Table of effective electron mass, effective hole mass, ionisation energy and mean nearest-neighbour distance for single layers

For 8 single layers, effective electron mass, effective hole mass, ionisation energy and mean nearest-neighbour distance were computed at the rev-vdW-DF2 level with VASP, as listed below.

| crystal | electron mass (mₑ) | hole mass (mₑ) | ionisation energy (eV) | mean nearest-neighbour distance (Å) |
|---|---|---|---|---|
| WMoTe2S2 | 0.505 | 0.6 | 5.3 | 2.5122 |
| CdPSe3 | 0.169 | 0.5 | 5.8 | 2.3397 |
| Ga2SeS | 0.182 | 3.0 | 6.2 | 2.3878 |
| CrClO | 0.975 | 0.6 | 5.8 | 2.0911 |
| TlF | 0.375 | 1.1 | 5.9 | 2.4617 |
| PdSeO3 | 1.922 | 2.0 | 5.4 | 1.8004 |
| PbSe | 0.122 | 0.1 | 4.6 | 2.8069 |
| InS | 0.240 | 3.8 | 6.6 | 2.5406 |

Where the effective hole mass is larger, the ionisation energy is usually higher too. Counterexample: WMoTe2S2, effective hole mass 0.6 mₑ, ionisation energy 5.3 eV, against CdPSe3, effective hole mass 0.5 mₑ, ionisation energy 5.8 eV. The effective hole mass is larger for WMoTe2S2, the ionisation energy lower. The ionisation energy ranges from 4.6 eV for PbSe to 6.6 eV for InS. Averaged over the 3 crystals that contain sulfur, the ionisation energy is 6.0 eV. The remaining entries average 5.5 eV.